Computed band gap and effective electron mass across crystals that contain tellurium

Listed below are the band gap and effective electron mass of 10 crystals that contain tellurium. The numbers come from calculations with HISS as the method and the unnamed code as the code. The geometries come from a prior relaxation with HSE06, a method other than the one used for the properties. Mean atomic masses were worked out from the formulas and do not depend on the method of calculation.

```
crystal         structure  band gap (eV)  mean atomic mass (u)  electron mass (mₑ)
Sn2Te5               C2/m           1.09                   125                0.21
MgHgTe2             I-42d           1.90                   120                0.14
Mg2CdHgTe4           P3m1           1.62                   109                0.13
In2GeTe             I-42d           0.66                   107                0.04
Ag2GeTeS2            Imm2           1.39                    80                0.17
Al3AgAs2Te2         P-4m2           1.82                    74                0.37
Al6Ag2As3PTe4        Fmm2           1.71                    71                0.38
Al3AgAsPTe2    I2_12_12_1           1.61                    69                0.38
Al6Ag2AsP3Te4        Fmm2           1.54                    66                0.39
Al3AgP2Te2          P-4m2           1.49                    63                0.40
```

In the effective electron mass column, the top value is found for Al3AgP2Te2 and the bottom value for In2GeTe, 0.40 mₑ and 0.04 mₑ respectively. Crystals with a higher mean atomic mass tend to have a smaller effective electron mass. Compare Sn2Te5 with In2GeTe: although Sn2Te5 has the higher mean atomic mass, 125 u as opposed to 107 u, its effective electron mass (0.21 mₑ) is larger than that of In2GeTe (0.04 mₑ). If only the 5 crystals that contain aluminium are taken, the mean effective electron mass is 0.38 mₑ. For the crystals that remain it is 0.14 mₑ.